## Mean nearest-neighbour distance and surface energy across films with (010) faces

The table lists the mean nearest-neighbour distance and surface energy of 13 films with (010) faces, all calculated with PET-MAD-S 1.6 in UPET.

| crystal | crystal structure | film | mean nearest-neighbour distance (Å) | surface energy (J/m²) |
|---|---|---|---|---|
| NbWSi4(010) | P2_1/m | 6.9 Å | 2.572 | 2.20 |
| AlIn2As2P(010) | Cm | 4.1 Å | 2.417 | 0.58 |
| Pt2SiGe(010) | P2_1/m | 7.4 Å | 2.403 | 1.41 |
| AlAgSeS(010) | Cc | 8.3 Å | 2.353 | 0.46 |
| Cu2GeSe3(010) | Imm2 | 11.9 Å | 2.348 | 0.30 |
| Al3Ga2AsP4(010) | Cm | 5.8 Å | 2.343 | 0.97 |
| Zr2HfCN2(010) | Immm | 4.6 Å | 2.246 | 1.81 |
| CaF2(010) | Pnma | 7.1 Å | 2.240 | 0.71 |
| Hf2TiC3(010) | Cmmm | 6.8 Å | 2.230 | 2.02 |
| Zr3TiN2(010) | Amm2 | 7.7 Å | 2.163 | 2.38 |
| Ti2TaC3(010) | Immm | 4.4 Å | 2.124 | 2.02 |
| Al4As3F3(010) | Cm | 5.9 Å | 2.038 | 0.62 |
| NaNO2(010) | Imm2 | 5.4 Å | 1.509 | 0.40 |

In this set, the surface energy does not follow the mean nearest-neighbour distance in any recognizable way. Averaged over the 3 crystals that contain titanium, the surface energy comes to 2.14 J/m², compared with 0.95 J/m² for the rest.